# Calculated density of states near the Fermi level and work function of films that contain sulfur

All entries in the table come from r2SCAN calculations in the unnamed code and give the density of states near the Fermi level and work function of 7 films that contain sulfur.

```json
[
  {"crystal": "ThS(110)", "crystal structure": "rock salt", "film": "10.0 Å", "DOS within 0.2 eV of the Fermi level (states/eV per atom)": 0.878, "work function (eV)": 2.997},
  {"crystal": "Zr2S(11-20)", "crystal structure": "CdI2 type", "film": "3.5 Å", "DOS within 0.2 eV of the Fermi level (states/eV per atom)": 1.550, "work function (eV)": 3.673},
  {"crystal": "Sc6As2S(010)", "crystal structure": "C2/m", "film": "5.6 Å", "DOS within 0.2 eV of the Fermi level (states/eV per atom)": 1.022, "work function (eV)": 3.423},
  {"crystal": "Ta2CS(11-20)", "crystal structure": "R-3m", "film": "11.3 Å", "DOS within 0.2 eV of the Fermi level (states/eV per atom)": 0.455, "work function (eV)": 3.961},
  {"crystal": "CoSbS(100)", "crystal structure": "Pmn2_1", "film": "7.2 Å", "DOS within 0.2 eV of the Fermi level (states/eV per atom)": 0.554, "work function (eV)": 4.918},
  {"crystal": "Pd3Te4S2(10-10)", "crystal structure": "–", "film": "11 Å, S at the surface", "DOS within 0.2 eV of the Fermi level (states/eV per atom)": 0.420, "work function (eV)": 5.396},
  {"crystal": "Mo10S2O13(10-11)", "crystal structure": "–", "film": "10 Å, S at the surface", "DOS within 0.2 eV of the Fermi level (states/eV per atom)": 0.349, "work function (eV)": 5.493}
]
```

Mo10S2O13(10-11) sits at the bottom of the density of states near the Fermi level range with 0.349 states/eV per atom, and Zr2S(11-20) at the top with 1.550 states/eV per atom. A larger work function mostly goes with a lower density of states near the Fermi level, though not in every case. Exceptions exist. One is Zr2S(11-20), whose work function of 3.673 eV is larger than the 2.997 eV of ThS(110), while its density of states near the Fermi level of 1.550 states/eV per atom is higher than the 0.878 states/eV per atom of ThS(110).